Each of the 10 crystals of space group P3m1 in this table has its electron mean free path at 300 K and c-axis Drude plasma energy given, calculated with r2SCAN in the unnamed code.

| crystal | electron mean free path at 300 K (nm) | c-axis Drude plasma energy (eV) |
|---|---|---|
| In3NiPd | 19.35 | 4.50 |
| PtTeSe | 9.06 | 2.57 |
| WMoSiC | 7.36 | 4.82 |
| ZrHfAsC | 1.79 | 2.56 |
| NbMoN | 1.79 | 7.30 |
| In3NiAg | 17.26 | 4.55 |
| ZrNbSi | 5.44 | 3.25 |
| VMoC | 7.83 | 5.77 |
| TaNbGe | 7.38 | 4.29 |
| NbVN2 | 2.27 | 3.32 |

In this table the c-axis Drude plasma energy and the electron mean free path at 300 K show no clear relation. The 4 crystals that contain niobium have a mean electron mean free path at 300 K of 4.22 nm. The others average 10.44 nm.